# Calculated band gap and shortest interatomic distance for crystals with the cubic perovskite structure

Using the unnamed code with PBE, we computed the band gap and shortest interatomic distance of 7 crystals with the cubic perovskite structure. The table summarizes the results.

| crystal | band gap (eV) | shortest distance (Å) |
|---|---|---|
| TlSnCl3 | 0.9 | 2.789 |
| CsGeBr3 | 0.8 | 2.805 |
| MnTlBr3 | 0.9 | 2.676 |
| RbGeF3 | 2.0 | 2.245 |
| CaTiSe3 | 0.0 | 2.495 |
| CaTiO3 | 1.9 | 1.941 |
| TlPbF3 | 1.9 | 2.427 |

The largest band gap in the table belongs to RbGeF3 (2.0 eV), the smallest to CaTiSe3 (0.0 eV). As the shortest interatomic distance rises, the band gap mostly drops, though not in every case. TlSnCl3 runs against this trend: its shortest interatomic distance is larger than that of CaTiSe3 (2.789 Å against 2.495 Å), yet its band gap, at 0.9 eV, is larger than the 0.0 eV of CaTiSe3.